For this exercise we took 11 crystals that contain antimony and calculated their formation energy, mean nearest-neighbour distance, minimum direct gap and density with SCAN+rVV10, using VASP. The results are in the table.

| crystal | structure | formation energy (eV/atom) | mean nearest-neighbour distance (Å) | minimum direct gap (eV) | density (g/cm³) |
|---|---|---|---|---|---|
| KIn3Sb2Te2 | P-4m2 | -0.393 | 2.886 | 0.2 | 4.712 |
| NaIn3Sb2Te2 | P-4m2 | -0.380 | 2.838 | 0.3 | 4.981 |
| LiIn3Sb2Te2 | P-4m2 | -0.414 | 2.776 | 0.4 | 5.274 |
| Al4InSb4P | I-4 | -0.261 | 2.543 | 1.7 | 4.397 |
| Ga4InSb4P | I-4 | -0.164 | 2.529 | 0.3 | 5.497 |
| Al4SbAs2P | P-42m | -0.476 | 2.448 | 0.9 | 3.611 |
| Ga4SbAs2P | P-42m | -0.280 | 2.440 | 0.4 | 5.183 |
| Ba2LaSbO6 | Fm-3m | -2.987 | 2.234 | 4.9 | 6.522 |
| Ba2YSbO6 | Fm-3m | -3.085 | 2.207 | 4.7 | 6.502 |
| Ba2LuSbO6 | Fm-3m | -3.073 | 2.199 | 4.3 | 7.653 |
| InB4Sb4P | I-4 | 0.324 | 2.192 | 1.3 | 5.947 |

As a rule, a higher density went along with a smaller mean nearest-neighbour distance in this table. The rule was a tendency, and it had exceptions. The trend breaks for NaIn3Sb2Te2 and Al4SbAs2P. Although the density of NaIn3Sb2Te2 is higher (4.981 g/cm³, compared with 3.611 g/cm³ for Al4SbAs2P), the mean nearest-neighbour distance of NaIn3Sb2Te2 is larger (2.838 Å, compared with 2.448 Å). We then looked at a series in which one element moved down its group while the rest stayed the same: LiIn3Sb2Te2 5.274 g/cm³, NaIn3Sb2Te2 4.981 g/cm³, KIn3Sb2Te2 4.712 g/cm³. Here the density fell each time.